### Volume per atom and density of crystals of space group Cm that contain tin

We calculated the volume per atom and density of 15 crystals of space group Cm that contain tin with r2SCAN, using VASP 6.6.1. The results are listed below. Unlike the other columns, the mean atomic mass is fixed by the formula alone.

| crystal | volume per atom (Å³) | density (g/cm³) | mean atomic mass (u) |
|---|---|---|---|
| Si3SnC2 | 16.026 | 3.92 | 37.83 |
| Si3Sn2 | 25.404 | 4.21 | 64.33 |
| Si5Ge6Sn | 22.393 | 4.29 | 57.91 |
| Si3Ge4Sn | 22.971 | 4.46 | 61.69 |
| Si3GeSn3 | 26.267 | 4.63 | 73.29 |
| Si2GeSnC | 18.373 | 4.69 | 51.90 |
| SiGe8SnC2 | 19.608 | 5.31 | 62.65 |
| Sn2Sb2Te3S2 | 31.846 | 5.38 | 103.10 |
| GeSn | 28.977 | 5.48 | 95.67 |
| Ge2SnSe3 | 25.178 | 5.51 | 83.48 |
| Cu4SiSnTe6 | 27.353 | 5.90 | 97.21 |
| GeSnTe2 | 30.428 | 6.09 | 111.63 |
| Ga2Cd3SnO8 | 12.780 | 6.71 | 51.67 |
| In4Ni5Sn | 16.552 | 8.74 | 87.15 |
| Ni3Sn2Bi2 | 19.343 | 10.20 | 118.78 |

The volume per atom and the mean atomic mass tend to rise together: a larger volume per atom usually comes with a higher mean atomic mass. Si3GeSn3 and Ni3Sn2Bi2 go against this tendency. Si3GeSn3 has the larger volume per atom (26.267 Å³ against 19.343 Å³), yet its mean atomic mass is lower: 73.29 u against 118.78 u. The same happens with Si3Ge4Sn and In4Ni5Sn: Si3Ge4Sn has the larger volume per atom, 22.971 Å³ versus 16.552 Å³, while its mean atomic mass, 61.69 u, is lower than that of In4Ni5Sn, 87.15 u. SiGe8SnC2 and Ni3Sn2Bi2 have nearly the same volume per atom, 19.608 Å³ and 19.343 Å³, but clearly different mean atomic masses: 62.65 u and 118.78 u. For the 3 entries that contain tellurium, the mean volume per atom comes to 29.876 Å³. The other entries average 21.156 Å³. The volume per atom ranges from 12.780 Å³ for Ga2Cd3SnO8 to 31.846 Å³ for Sn2Sb2Te3S2.